## Table: volume per atom and density of crystals that contain hydrogen

Here are volume per atom and density for 11 crystals that contain hydrogen. None of these are measured. They were calculated with PBE in VASP 6.6.1. The mean atomic mass does not depend on the method. It follows from the formula.

| crystal | mean atomic mass (u) | volume per atom (Å³) | density (g/cm³) |
|---|---|---|---|
| TmH (C2/m) | 85.0 | 14.27 | 9.9 |
| Al2H (Cmcm) | 18.3 | 13.57 | 2.2 |
| Zr3H (Pm-3n) | 68.7 | 19.35 | 5.9 |
| CaInH (Cmmm) | 52.0 | 30.93 | 2.8 |
| LiH3 (P6_3/mmc) | 2.5 | 9.24 | 0.4 |
| Ta2H3 (C2/m) | 73.0 | 8.73 | 13.9 |
| Li3H2 (P-62m) | 4.6 | 10.51 | 0.7 |
| BaHf3H2 (P4/mmm) | 112.5 | 19.81 | 9.4 |
| CdH2O2 (I4/mmm) | 29.3 | 7.46 | 6.5 |
| Ta4H3 (P222) | 103.8 | 11.52 | 15.0 |
| Na2H (Fmmm) | 15.7 | 22.65 | 1.1 |

Ta4H3 has the highest density, at 15.0 g/cm³. LiH3 has the lowest, at 0.4 g/cm³. Compare mean atomic mass and density. In most cases, the crystal with the higher mean atomic mass also has the higher density.

BaHf3H2 and Ta2H3 are one exception. The mean atomic mass of BaHf3H2 is higher (112.5 u against 73.0 u). But its density is lower (9.4 g/cm³ against 13.9 g/cm³). Compare BaHf3H2 and Ta2H3. The atoms of BaHf3H2 are heavier, but each takes up 19.81 Å³, while in Ta2H3 each takes up 8.73 Å³. Density equals mean atomic mass over volume per atom. So the larger volume makes BaHf3H2 the less dense crystal.